The table lists the band gaps of 9 crystals that contain nitrogen, calculated with revPBE in ABINIT 10.8.3. Before these calculations, the structures had been relaxed with PBEsol. The column for mean atomic mass was derived from the chemical formula, not calculated.

```
crystal      structure  band gap (eV)  mean atomic mass (u)
In2AsN           P-4m2            0.0                  79.6
TaVN2             Imm2            0.0                  65.0
ZrN          rock salt            0.0                  52.6
TiZnIn2N4        P-6m2            0.4                  49.9
Al3Ga3In2N8         Pm            1.3                  39.5
AlN           wurtzite            4.2                  20.5
LiAgH4N2          Fdd2            2.9                  18.4
AlB2N3          Cmc2_1            5.1                  15.1
NaLi2AgH8N4         C2            2.4                  13.1
```

The mean band gap was 3.5 eV for the 3 crystals that contain aluminium, and 0.9 eV for the rest. As a tendency, the band gap was smaller for crystals with a higher mean atomic mass. AlN and NaLi2AgH8N4 did not follow this tendency. AlN had the higher mean atomic mass of the two (20.5 u against 13.1 u), but its band gap of 4.2 eV was larger than the 2.4 eV of NaLi2AgH8N4.